Calculated formation energy, band gap and volume per atom of crystals of space group P6_3/m

Using LDA in VASP, we obtained the formation energy, band gap and volume per atom of 9 crystals of space group P6_3/m. The table shows them.

| crystal | formation energy (eV/atom) | band gap (eV) | volume per atom (Å³) |
|---|---|---|---|
| La2Si3O9 | −3.46 | 4.41 | 13.76 |
| LaCl3 | −2.68 | 3.99 | 24.78 |
| YH3O3 | −2.30 | 3.80 | 8.04 |
| LaH3O3 | −2.25 | 3.69 | 9.43 |
| Si3N4 | −1.47 | 4.20 | 10.33 |
| AgMo3S3 | −0.53 | 0.00 | 16.61 |
| AgW3S3 | −0.33 | 0.00 | 16.79 |
| AgRu3S3 | −0.16 | 0.00 | 15.28 |
| Si3Sb4 | 0.41 | 0.00 | 31.03 |

A trend links the two properties. When the band gap is larger, the formation energy is usually lower. Compare Si3N4 with YH3O3. The band gap of Si3N4 is larger, at 4.20 eV against 3.80 eV. But its formation energy is higher, at −1.47 eV/atom against −2.30 eV/atom. Measured volumes are usually slightly larger than those from LDA. Densities from LDA are therefore slightly high.